Here are 8 films with (001) faces with their electron affinity and minimum direct gap. These values come from PBEsol calculations run in Quantum ESPRESSO.

| crystal | crystal structure | film | electron affinity (eV) | minimum direct gap (eV) |
|---|---|---|---|---|
| Mg2ZnO3(001) | Immm | 9.0 Å | 3.0 | 1.380 |
| Ge2Sn(001) | C2/m | 16.2 Å, H-capped | 4.3 | 0.150 |
| Hf2Ti3O10(001) | – | 7 Å, Hf at the surface | 2.6 | 2.108 |
| SrZrO3(001) | Pnma | 11.5 Å | 2.1 | 3.779 |
| Os3Se4S2(001) | – | 9 Å, S at the surface | 4.7 | 0.244 |
| LaScO3(001) | Pnma | 5.6 Å | 2.1 | 3.512 |
| SiGe(001) | Pmma | 11.1 Å, H-capped | 3.7 | 1.019 |
| ZnSi2SnO6(001) | C2/c | 10.2 Å | 3.4 | 2.830 |

On the whole, minimum direct gap and electron affinity move in opposite directions here. Where the minimum direct gap is larger, the electron affinity is usually smaller. For Os3Se4S2(001) and Ge2Sn(001), the minimum direct gap is 0.244 eV and 0.150 eV, and the electron affinity is 4.7 eV and 4.3 eV. Here the crystal with the larger minimum direct gap has the larger electron affinity, against the tendency. Of all the entries, Ge2Sn(001) has the smallest minimum direct gap (0.150 eV), while SrZrO3(001) has the largest (3.779 eV).